## Comparing maximum gap near the Fermi level and substitution energy across phosphorus-doped crystals

The following table covers 13 phosphorus-doped crystals. It shows their calculated maximum gap near the Fermi level and substitution energy, obtained with PBE in VASP.

| crystal | crystal structure | defect | max. gap near the Fermi level (eV) | substitution energy (eV) |
|---|---|---|---|---|
| C | diamond | P-doped, cell of 54 atoms | 3.7 | 6.307 |
| ZnS | R3m | P-doped, cell of 30 atoms | 1.8 | 2.302 |
| Si5SnC6 | Cm | P-doped, cell of 24 atoms | 1.7 | 2.579 |
| Zn2CdS3 | R3 | P-doped, cell of 24 atoms | 1.4 | 2.289 |
| GeSe2 | I-42d | P-doped, cell of 24 atoms | 1.0 | 1.501 |
| ZnCdSeS | Pmm2 | P-doped, cell of 32 atoms | 0.9 | 2.091 |
| ScInSiGeO7 | P1 | P-doped, cell of 33 atoms | 0.9 | 5.181 |
| BaTiO3 | Amm2 | P-doped, cell of 30 atoms | 0.8 | 6.624 |
| Cd2SeS | P3m1 | P-doped, cell of 36 atoms | 0.7 | 2.168 |
| Si9Ge | Cm | P-doped, cell of 30 atoms | 0.7 | 0.256 |
| GeBi2Te4 | – | P-doped, sheet, cell of 28 atoms | 0.6 | 1.025 |
| Si3Ge2 | C2/m | P-doped, cell of 30 atoms | 0.6 | 0.396 |
| Si3Ge | P3m1 | P-doped, cell of 36 atoms | 0.4 | 0.458 |

For the substitution energy, the two ends of the range are P-doped BaTiO3 and P-doped Si9Ge. P-doped BaTiO3 sits at the top with 6.624 eV, and P-doped Si9Ge sits at the bottom with 0.256 eV. For most crystals here, the substitution energy and the maximum gap near the Fermi level change in the same direction. A higher substitution energy usually comes with a larger maximum gap near the Fermi level.

The tendency does not hold everywhere. Take P-doped BaTiO3 and P-doped ZnS. The substitution energy of P-doped BaTiO3 is 6.624 eV and that of P-doped ZnS is 2.302 eV, so P-doped BaTiO3 has the higher substitution energy. Even so, the maximum gap near the Fermi level of P-doped BaTiO3 is smaller than that of P-doped ZnS, 0.8 eV compared with 1.8 eV. The 6 crystals that contain germanium have a mean substitution energy of 1.470 eV. For the rest, the mean is 3.480 eV.